## Computed outward shift of the neighbours, maximum shift of a host atom and defect formation energy of point defects in crystals that contain zirconium

Calculations with UPET 0.3.1 at the PET-OMat-S level supply the outward shift of the neighbours, maximum shift of a host atom and defect formation energy of the 13 point defects in crystals that contain zirconium assembled in the table.

| crystal | crystal structure | defect | mean outward shift of neighbours (Å) | max. shift of a host atom (Å) | defect formation energy (eV) |
|---|---|---|---|---|---|
| ZrHf2S6 | – | S vacancy (next to 3 Hf), sheet, cell of 26 atoms | 0.3 | 0.320 | 3.09 |
| ZrO2 | rutile | Zr vacancy, cell of 23 atoms | 0.2 | 0.555 | 16.61 |
| Zr5Al2C3 | R-3m | Zr vacancy (site 1 of 3), cell of 29 atoms | 0.1 | 0.135 | 7.09 |
| ZrHf2TiN4 | Pmm2 | Hf vacancy (site 1 of 2), cell of 31 atoms | 0.1 | 0.101 | 2.48 |
| Zr6CN5 | Cmmm | Zr vacancy (site 3 of 4), cell of 23 atoms | 0.1 | 0.094 | 4.20 |
| ZrTi3Si8 | Amm2 | Ti-on-Si antisite (next to 4 Si, 2 Ti and 2 Zr), cell of 36 atoms | 0.1 | 0.135 | 0.93 |
| ZrNbN2 | P-6m2 | Zr-on-Nb antisite, cell of 36 atoms | 0.0 | 0.033 | -1.38 |
| ZrTiCrN3 | P3m1 | Ti-on-Cr antisite, cell of 24 atoms | 0.0 | 0.038 | -2.35 |
| Zr3InN2 | P6_3/mmc | Zr-on-In antisite, cell of 36 atoms | 0.0 | 0.032 | 0.88 |
| ZrHf2TiSi8 | C222 | Zr-on-Hf antisite, cell of 24 atoms | 0.0 | 0.006 | -0.21 |
| YZrHf2 | Pmm2 | Hf-on-Zr antisite, cell of 32 atoms | 0.0 | 0.015 | 0.02 |
| Zr2Ga | I4/mcm | Ga vacancy, cell of 23 atoms | 0.0 | 0.048 | 1.04 |
| Zr4CuHg | P4/mmm | Cu-on-Hg antisite, cell of 24 atoms | 0.0 | 0.059 | 0.39 |

Taken together, the entries show the defect formation energy growing with the outward shift of the neighbours in most cases, so that a larger outward shift of the neighbours mostly goes with a higher defect formation energy. One departure from the trend concerns the S vacancy in ZrHf2S6 and the Zr vacancy in Zr5Al2C3. Although the outward shift of the neighbours of the S vacancy in ZrHf2S6 is larger, at 0.3 Å compared with 0.1 Å, its defect formation energy is lower, 3.09 eV against 7.09 eV.

The energies of the defects, all of which are neutral, are given for the exchange of atoms with the pure elements.